### Point defects in crystals that contain tellurium: distance to the site's neighbours and substitution energy

The data set contains 19 point defects in crystals that contain tellurium. For each, the distance to the site's neighbours and substitution energy were calculated with PET-MAD-S 1.6, using UPET 0.3.1.

```
crystal      crystal structure                                                                defect  mean distance to neighbours (Å)  substitution energy (eV)
TiPtTeSe3                    –                                      P-doped, sheet, cell of 36 atoms                           2.4278                       0.9
Ga4SnSb2Te               I-42m                                             P-doped, cell of 32 atoms                           2.4369                       0.2
TaCu3Te4                 P-43m                                            Se-doped, cell of 32 atoms                           2.4570                      -0.5
MoTeS                        –                                     Se-doped, sheet, cell of 36 atoms                           2.5673                       0.2
In2TeSe                      –                                     As-doped, sheet, cell of 36 atoms                           2.5953                       0.8
CuBiTeO                 P4/nmm                                            Sb-doped, cell of 32 atoms                           2.6152                       0.8
Mg2Zn4Te3S3                 Cm                                            In-doped, cell of 36 atoms                           2.6777                       0.9
In2TeC                     R3m                                            Sb-doped, cell of 28 atoms                           2.8081                       1.1
Cd7HgTe2Se6               Amm2                                            Cl-doped, cell of 32 atoms                           2.8408                      -0.2
Ga7Te10                    R32                                            Cl-doped, cell of 34 atoms                           2.8636                      -0.8
GeTe                        Cm  C-doped, −1.5% biaxial strain in the (11-20) plane, cell of 32 atoms                           2.9063                       4.1
HfSiTe                       –                                      I-doped, sheet, cell of 24 atoms                           3.0102                       0.1
Ta5Te2                       –                                     Nb-doped, sheet, cell of 28 atoms                           3.0816                      -0.1
ScBi2SbTe6                   –                                     Cd-doped, sheet, cell of 20 atoms                           3.0859                      -0.2
HfTeS                        –                                     Bi-doped, sheet, cell of 36 atoms                           3.0917                       1.9
PbTe                 rock salt                                            Au-doped, cell of 32 atoms                           3.1395                       1.7
SnTe                 rock salt                                            Se-doped, cell of 32 atoms                           3.1412                      -0.2
Pb3TeSeS                  P3m1                                            Sb-doped, cell of 24 atoms                           3.1472                       1.2
ThGeTe                  I4/mmm                                             P-doped, cell of 30 atoms                           3.4348                       0.8
```

These data do not suggest a clear dependence of the substitution energy on the distance to the site's neighbours. Cd-doped ScBi2SbTe6 and Bi-doped HfTeS have nearly the same distance to the site's neighbours (3.0859 Å and 3.0917 Å) but clearly different values of the substitution energy (-0.2 eV and 1.9 eV). Within the table, the distance to the site's neighbours is largest for P-doped ThGeTe, at 3.4348 Å, and smallest for P-doped TiPtTeSe3, at 2.4278 Å.